Using PET-MAD-S 1.6 in UPET, the shear modulus, elastic constant C33 and Debye temperature were calculated for 8 crystals that contain sulfur, and these values make up the table below. Unlike the other columns, the mean atomic mass was not calculated but taken from the formula of each crystal.

| crystal | structure | shear modulus (GPa) | mean atomic mass (u) | C33 (GPa) | elastic Debye temperature (K) |
|---|---|---|---|---|---|
| ZrTi7S8 | P-6m2 | 78.6 | 42.67 | 257.6 | 548 |
| AlInS3 | R32 | 40.2 | 47.60 | 146.0 | 390 |
| LiSbS2 | R-3m | 27.8 | 48.21 | 68.1 | 322 |
| In2CS | R3m | 31.6 | 68.43 | 127.3 | 292 |
| Mg6Se5S | P3m1 | 17.5 | 47.73 | 73.2 | 270 |
| Mg4TeSe2S | P3m1 | 16.8 | 51.85 | 72.5 | 256 |
| Zn5Hg3SeS7 | P3m1 | 23.1 | 77.00 | 126.0 | 238 |
| TaRe3Te4S4 | R3m | 28.4 | 114.85 | 100.5 | 215 |

There is a tendency in the table for a higher shear modulus to go together with a higher elastic constant C33, even if not every crystal fits it. LiSbS2 does not follow this trend, however: its shear modulus is higher than that of Mg6Se5S (27.8 GPa against 17.5 GPa), yet its elastic constant C33, 68.1 GPa, is lower than the 73.2 GPa of Mg6Se5S. At 257.6 GPa, the elastic constant C33 of ZrTi7S8 is the highest in the table, whereas LiSbS2 has the lowest elastic constant C33, with 68.1 GPa.